# Change in volume per atom and distance to the site's neighbours across point defects in crystals that contain carbon

Each row holds one of 10 point defects in crystals that contain carbon, with its change in volume per atom and distance to the site's neighbours as calculated by PET-OMat-S in UPET.

| crystal | crystal structure | defect | change in volume (%) | mean distance to neighbours (Å) |
|---|---|---|---|---|
| Al2CS | R3m | 25% Ge | 11.01 | 2.0676 |
| SnC3O8 | C2 | Ga-doped, cell of 24 atoms | 9.25 | 1.8888 |
| Si3GeSnC3 | Cm | 16.7% P | -0.01 | 1.8741 |
| NbC | rock salt | 12.5% N | -0.12 | 2.3165 |
| ZrNb2CN2 | Immm | Hf-doped, cell of 30 atoms | -0.22 | 2.2453 |
| Hf2Ti4C3N3 | Cm | 25% Fe | -0.52 | 2.2278 |
| HfTa2C3 | P-3m1 | W-doped, cell of 24 atoms | -0.57 | 2.2358 |
| Si8GeC7 | Pm | 7.14% N | -0.63 | 1.9332 |
| Si3GeC4 | P3m1 | N-doped, cell of 32 atoms | -0.80 | 1.9361 |
| Si7C | P-4m2 | B-doped, cell of 32 atoms | -2.38 | 1.9725 |

The table's largest distance to the site's neighbours belongs to NbC with 12.5% N (2.3165 Å), its smallest to Si3GeSnC3 with 16.7% P (1.8741 Å). The distance to the site's neighbours varies without any clear dependence on the change in volume per atom. The mean distance to the site's neighbours is 1.9290 Å among the 4 crystals that contain silicon and 2.1636 Å among the others.